**Calculated maximum shift of a host atom and defect formation energy of point defects in crystals that contain titanium**

Calculations with PBEsol in the unnamed plane-wave code provided the maximum shift of a host atom and defect formation energy for the 12 point defects in crystals that contain titanium in the following table.

| crystal | crystal structure | defect | max. shift of a host atom (Å) | defect formation energy (eV) |
|---|---|---|---|---|
| Ti2Al2Cu2PtIr | P-4m2 | Pt vacancy, cell of 31 atoms | 0.091 | 3.33 |
| Zr2HfTi2N5 | Cm | Zr vacancy (site 2 of 2), cell of 29 atoms | 0.180 | 3.18 |
| TiGe2 | Fddd | Ge vacancy, cell of 35 atoms | 0.206 | 1.92 |
| Ba2ZrTiO6 | P4mm | Li interstitial, cell of 31 atoms | 0.418 | 0.95 |
| ZrHf2TiO8 | P-42m | Hf vacancy, cell of 47 atoms | 0.339 | 16.47 |
| TiPtGe | half-Heusler | Ti interstitial, cell of 49 atoms | 0.102 | 1.08 |
| TiNb2Mo4 | Fmm2 | Nb-on-Ti antisite, cell of 28 atoms | 0.028 | -0.07 |
| ZrHf3Ti2N6 | C2/m | Ti vacancy, cell of 23 atoms | 0.114 | 3.17 |
| Zr2HfTiO8 | C222 | O vacancy (next to 1 Hf, 1 Ti and 1 Zr), cell of 35 atoms | 0.099 | 6.03 |
| TiCdCu2S4 | I-42m | Ti interstitial, cell of 33 atoms | 0.237 | 0.22 |
| NaTiO2 | R3m | O vacancy (3-fold site), cell of 27 atoms | 0.040 | 5.92 |
| TiZnO3 | R-3 | Zn vacancy, cell of 39 atoms | 0.155 | 5.76 |

For maximum shift of a host atom, the extremes are the Li interstitial in Ba2ZrTiO6 with 0.418 Å and the Nb-on-Ti antisite in TiNb2Mo4 with 0.028 Å. Between defect formation energy and maximum shift of a host atom, the table shows no evident trend.

All defects here carry no charge. Their energies refer to atoms exchanged with the pure elements.